### Point defects in crystals that contain oxygen: gap between filled and empty levels and maximum atomic spin moment

We calculated the gap between filled and empty levels and maximum atomic spin moment for 7 point defects in crystals that contain oxygen using HSE06 in the unnamed code, and the results are gathered in the table. The geometries used here come from an earlier relaxation with r2SCAN, not with the method that produced the tabulated values.

| crystal | crystal structure | defect | gap between filled and empty levels (eV) | max. spin moment of an atom (μB) |
|---|---|---|---|---|
| GaAgO2 | Pna2_1 | Zn-doped, cell of 32 atoms | 0.06 | 0.29 |
| BiFeO3 | R3c | Zr-doped, cell of 40 atoms | 0.83 | 4.09 |
| Ba3MoO6 | C2/m | Lu-doped, cell of 40 atoms | 0.03 | 0.31 |
| Ta3VO10 | Amm2 | Mo-doped, cell of 42 atoms | 2.51 | 0.69 |
| BiVO4 | I4_1/a | Zr-doped, cell of 24 atoms | 1.80 | 0.79 |
| ZrO2 | Pca2_1 | 25% Cd | 0.35 | 0.73 |
| MgO2 | Pa-3 | Y-doped, cell of 48 atoms | 0.00 | 0.07 |

Looking down the table, you will see that a larger maximum atomic spin moment mostly comes with a larger gap between filled and empty levels, although not in every case. A case that breaks the pattern is Mo-doped Ta3VO10. Its gap between filled and empty levels of 2.51 eV is larger than the 0.83 eV of Zr-doped BiFeO3, and yet its maximum atomic spin moment, at 0.69 μB, is smaller than the 4.09 μB of Zr-doped BiFeO3. The largest gap between filled and empty levels in the table belongs to Mo-doped Ta3VO10, at 2.51 eV. At the other end, Y-doped MgO2 has the smallest gap between filled and empty levels, at 0.00 eV.